**Calculated density of states near the Fermi level and defect formation energy of point defects in crystals that contain hafnium**

Using VASP 6.6.1 at the PBEsol level, the density of states near the Fermi level and defect formation energy were worked out for 17 point defects in crystals that contain hafnium, as the table shows.

| crystal | crystal structure | defect | DOS within 0.4 eV of the Fermi level (states/eV per atom) | defect formation energy (eV) |
|---|---|---|---|---|
| Hf3Al4C6 | R-3m | Al-on-Hf antisite (site 2 of 2), cell of 52 atoms | 0.15 | 4.05 |
| ZrHf2CN2 | Imm2 | Hf vacancy (site 1 of 2), cell of 29 atoms | 0.21 | 4.69 |
| ZrHfCN | P4/mmm | N vacancy, cell of 31 atoms | 0.23 | 3.79 |
| ZrHf6InN8 | Fm-3m | Hf vacancy, cell of 31 atoms | 0.25 | 2.52 |
| Zr2Hf3N5 | C2/m | N vacancy (next to 2 Hf and 4 Zr), cell of 29 atoms | 0.33 | 3.54 |
| Hf3Nb2CN4 | R-3m | Nb-on-Hf antisite (site 2 of 2), cell of 40 atoms | 0.34 | 1.43 |
| Hf3TiNbC5 | R3m | Hf vacancy (site 3 of 3), cell of 29 atoms | 0.34 | 9.44 |
| HfTi5N6 | C2/m | Ti vacancy (site 2 of 3), cell of 23 atoms | 0.34 | 3.98 |
| HfTi3N4 | R-3m | N interstitial, cell of 33 atoms | 0.36 | 4.33 |
| HfTiSi4 | F222 | Si-on-Ti antisite, cell of 36 atoms | 0.37 | 4.05 |
| Zr2Hf2TiN5 | C2/m | N vacancy (next to 2 Hf, 1 Ti and 3 Zr), cell of 29 atoms | 0.37 | 3.52 |
| Hf2TiNiSi8 | Pm | Hf interstitial, cell of 25 atoms | 0.39 | 2.35 |
| HfTaSi | Pnma | Ta-on-Hf antisite, cell of 24 atoms | 0.45 | 0.43 |
| CaHfCd6 | P4/mmm | Cd vacancy (site 1 of 2), cell of 31 atoms | 0.64 | 1.33 |
| Zr3Hf4Sn | Pmm2 | Zr vacancy (site 1 of 3), cell of 31 atoms | 1.03 | 2.48 |
| HfTi | Cm | Ti vacancy (site 1 of 3), cell of 35 atoms | 1.22 | 1.88 |
| HfV2 | cubic Laves | V-on-Hf antisite, cell of 24 atoms | 1.88 | 0.54 |

Among these crystals, the Hf vacancy in Hf3TiNbC5 had the highest defect formation energy, at 9.44 eV, and the Ta-on-Hf antisite in HfTaSi the lowest, at 0.43 eV. Crystals with a higher defect formation energy mostly had a lower density of states near the Fermi level. The tendency did not hold for the Si-on-Ti antisite in HfTiSi4 and the Hf vacancy in ZrHf6InN8. Although the Si-on-Ti antisite in HfTiSi4 had the higher defect formation energy, 4.05 eV against 2.52 eV, its density of states near the Fermi level was higher (0.37 states/eV per atom against 0.25 states/eV per atom). Averaged over the 5 crystals that contain carbon, the defect formation energy came to 4.68 eV. For the others it was 2.58 eV.

Here the defects were neutral. Atoms added or removed were exchanged with the pure elements, and the energies reflect that.